## Results for films that contain selenium: band gap and surface energy

Entries: 9 films that contain selenium. Columns: band gap and surface energy, as calculated with r2SCAN in VASP 6.6.1.

| crystal | crystal structure | film | band gap (eV) | surface energy (J/m²) |
|---|---|---|---|---|
| Cd3Te2Se(010) | Imm2 | 13.5 Å | 1.5 | 0.262 |
| Ga2AgAsSe2(100) | I-4m2 | 10.0 Å | 0.0 | 0.503 |
| BeAg2SnSe4(100) | I-4 | 8.8 Å | 1.2 | 0.655 |
| InAgSe2(110) | I-42d | 13.1 Å | 1.2 | 0.345 |
| BaSe(001) | rock salt | 10.0 Å | 2.4 | 0.342 |
| NaCuSe(100) | P4/nmm | 4.0 Å | 0.4 | 0.455 |
| HfSe(11-20) | WC type | 5.2 Å | 0.0 | 1.429 |
| SnSe(110) | rock salt | 10.5 Å | 0.0 | 0.399 |
| Pb5Se2S3(11-20) | R-3m | 4.2 Å | 1.9 | 0.221 |

As a rule, though not without exceptions, a crystal with a larger band gap has a lower surface energy. Not every pair follows this. For BeAg2SnSe4(100) the band gap is 1.2 eV, for SnSe(110) it is 0.0 eV, yet the surface energy of BeAg2SnSe4(100), at 0.655 J/m², is higher than the 0.399 J/m² of SnSe(110).